### Table of minimum direct gaps for crystals of four elements

Values of minimum direct gaps are given for 11 crystals of four elements. They were obtained from HSE06 calculations run in VASP. Before the calculations reported here, each structure was relaxed using PBEsol. Unlike the other columns, the mean atomic mass requires no calculation beyond the formula.

\begin{tabular}{lrrr}
\hline
crystal & structure & minimum direct gap (eV) & mean atomic mass (u) \\
\hline
Cu2HgSnSe4 & I-42m & 0.31 & 95.3 \\
MgCdAsCl & P3m1 & 0.35 & 61.8 \\
Ga4InSb3As2 & I-4m2 & 0.57 & 90.9 \\
MgHgAsBr & R3m & 0.64 & 94.9 \\
YScAlN3 & Imm2 & 2.29 & 33.8 \\
Cs2TiCu2Se4 & P4\_2/mcm & 2.65 & 84.1 \\
SrTiAl2O6 & R32 & 3.24 & 28.5 \\
SrTi2PbO6 & P4mm & 3.29 & 48.7 \\
AlInBN3 & P2\_1 & 3.79 & 32.4 \\
YScGa2O6 & P2\_1/c & 3.97 & 36.9 \\
RbYTiO4 & I4mm & 4.24 & 40.9 \\
\hline
\end{tabular}

Crystals with a larger minimum direct gap tend to have a lower mean atomic mass. Counter to this, RbYTiO4 combines a larger minimum direct gap than SrTiAl2O6 (4.24 eV against 3.24 eV) with a higher mean atomic mass (40.9 u against 28.5 u).